# Maximum atomic spin moment and band gap on the k-point mesh of crystals that contain germanium

For 13 crystals that contain germanium we calculated the maximum atomic spin moment and band gap on the k-point mesh with PBE+U, running VASP, and the results are summarised below. Zero stands for any gap under 0.1 eV.

| crystal | max. spin moment of an atom (μB) | gap on the k-point mesh (eV) |
|---|---|---|
| LiMnGe2O6 (C222) | 3.78 | 1.86 |
| CrAgGe2O6 (C2/c) | 2.94 | 1.73 |
| Rb2Ni3Ge5O14 (P-1) | 1.79 | 1.72 |
| MnFeGe2O6 (C2/c) | 4.62 | 1.49 |
| EuGeN2 (Cmce) | 6.73 | 0.65 |
| FeCuGe2O6 (C222) | 4.19 | 0.49 |
| VAgGeO5 (C2/c) | 0.00 | 0.45 |
| GdIrGe (Pnma) | 6.91 | 0.00 |
| EuGd4Si2Ge (I4/mcm) | 7.07 | 0.00 |
| Eu2Sc2Ni7Ge2 (Pbam) | 6.72 | 0.00 |
| Gd3Fe4Ge4 (Immm) | 6.97 | 0.00 |
| Gd2Ru4Ge5 (Cmcm) | 6.92 | 0.00 |
| Eu2Zn15Ge2 (R-3m) | 6.71 | 0.00 |

Of the crystals listed, 6 contain oxygen. Their mean band gap on the k-point mesh is 1.29 eV, compared with 0.09 eV for the rest. On the whole, the band gap on the k-point mesh is smaller where the maximum atomic spin moment is larger. The tendency does not hold for LiMnGe2O6 against VAgGeO5: the maximum atomic spin moment is larger for LiMnGe2O6 (3.78 μB against 0.00 μB), whereas its band gap on the k-point mesh is larger (1.86 eV against 0.45 eV). The tendency also fails for EuGeN2 and Eu2Zn15Ge2, where EuGeN2 has the larger maximum atomic spin moment, at 6.73 μB against 6.71 μB, while its band gap on the k-point mesh of 0.65 eV is larger than the 0.00 eV of Eu2Zn15Ge2.